Calculated values (PBE, VASP 6.6.1) of the band gap and volume per atom for 8 crystals of space group I4_1/amd that contain nitrogen follow. The formula alone determines the mean atomic mass given in the table.

| crystal | mean atomic mass (u) | band gap (eV) | volume per atom (Å³) |
|---|---|---|---|
| NbSiN2 | 37.25 | 0.0 | 10.0 |
| TiNbN2 | 42.20 | 0.0 | 10.2 |
| InAlN2 | 42.45 | 1.4 | 10.9 |
| YAlN2 | 35.98 | 1.2 | 12.0 |
| CeNO4 | 36.35 | 0.0 | 12.2 |
| YGaN2 | 46.66 | 1.7 | 12.7 |
| YInN2 | 57.94 | 1.1 | 14.0 |
| BaAg4N2 | 85.26 | 0.0 | 19.7 |

Sorting by volume per atom gives no recognisable order in band gap. YAlN2 (volume per atom 12.0 Å³) and CeNO4 (volume per atom 12.2 Å³) are close in volume per atom but differ clearly in band gap, 1.2 eV against 0.0 eV.